**Calculated bulk modulus, Young's modulus and formation energy for crystals of space group P-1**

For 9 crystals of space group P-1, the table gives bulk modulus, Young's modulus and formation energy. Everything in it was computed with PET-OMat-S in UPET 0.3.1.

| crystal | bulk modulus (GPa) | Young's modulus (GPa) | formation energy (eV/atom) |
|---|---|---|---|
| AgAuPt3 | 175.71 | 110.22 | 0.0193 |
| WMo3 | 259.48 | 313.68 | -0.0063 |
| CoCuAs4 | 90.03 | 100.37 | -0.0500 |
| Rb3Ag2AuC6N6 | 10.35 | 9.77 | -0.1336 |
| LaMnFeIr2As12 | 120.59 | 224.87 | -0.4621 |
| TaNbV2Se8 | 49.52 | 102.08 | -0.6143 |
| Sc2AlGaN4 | 199.06 | 320.40 | -1.2300 |
| Ca8SbAsP2I4 | 29.05 | 44.23 | -1.4142 |
| ScAlBr4Cl2 | 24.07 | 48.02 | -1.5929 |

WMo3 has the highest bulk modulus in the table (259.48 GPa), and Rb3Ag2AuC6N6 has the lowest bulk modulus (10.35 GPa). Broadly, the crystals with a higher bulk modulus are the ones with a higher Young's modulus, though there are exceptions. It doesn't hold for AgAuPt3 and LaMnFeIr2As12. With 175.71 GPa against 120.59 GPa, AgAuPt3 has the higher bulk modulus of the two, yet its Young's modulus (110.22 GPa) is lower than that of LaMnFeIr2As12 (224.87 GPa).